Crystals that contain scandium, calculated elastic constant C44 and volume per atom

The following elastic constant C44 and volume per atom of 13 crystals that contain scandium come from calculations I ran in VASP 6.6.1 with PBEsol.

| crystal | structure | C44 (GPa) | volume per atom (Å³) |
|---|---|---|---|
| ScIr3 | Cu3Au type | 184.70 | 14.8 |
| ScCo3C | Pm-3m | 88.00 | 10.6 |
| Sc2AlInN4 | P-4m2 | 65.56 | 13.5 |
| ScTiSi | P4/nmm | 63.31 | 17.6 |
| MgSc3C | Pm-3m | 62.99 | 19.1 |
| Sc2SnPbO6 | R3 | 55.99 | 13.0 |
| ScCu | CsCl type | 52.37 | 16.6 |
| ScAg | CsCl type | 48.31 | 19.4 |
| Mg3Sc | Cu3Au type | 44.96 | 22.5 |
| RbScSe2 | R-3m | 28.06 | 26.7 |
| ScAlAs2 | P4/mmm | 26.11 | 19.3 |
| ScAlCu2O4 | P-3m1 | 25.91 | 11.3 |
| ScGaCu2O4 | P-3m1 | 22.89 | 11.8 |

RbScSe2 has the largest volume per atom in the table, at 26.7 Å³, and ScCo3C the smallest, at 10.6 Å³. In this set, knowing the volume per atom of a crystal tells little about its elastic constant C44. Mean volume per atom: 12.0 Å³ for the 3 crystals that contain oxygen, 18.0 Å³ for the rest.